Crystals that contain sulfur: minimum direct gaps

Calculations with PBE0 in the unnamed code gave the minimum direct gaps of the 8 crystals that contain sulfur listed here. Before these calculations, the structures had been relaxed with r2SCAN. Mean atomic masses were taken from the formulas and did not come from the calculations.

```
crystal          mean atomic mass (u)  minimum direct gap (eV)
CdPbS2 (I4/mcm)                 95.93                      0.9
In2Cu2SeS3 (C2)                 66.49                      1.7
In2Ag2SeS3 (C2)                 77.57                      2.0
Cd5Se2S3 (R3m)                  81.62                      2.3
ZrSO (P4/nmm)                   46.43                      2.4
Cu2S (P4_32_12)                 53.05                      2.6
CsFeS2 (Immm)                   63.22                      3.6
Li2In2SeS3 (C2)                 52.33                      3.7
```

Of all entries, the minimum direct gap of Li2In2SeS3 was largest (3.7 eV), and that of CdPbS2 was smallest (0.9 eV). Minimum direct gap and mean atomic mass tended to move in opposite directions: where the minimum direct gap was larger, the mean atomic mass was mostly lower. Against this tendency, the mean atomic mass of Cd5Se2S3 (81.62 u) was higher than that of In2Cu2SeS3 (66.49 u), even though its minimum direct gap was larger (2.3 eV against 1.7 eV).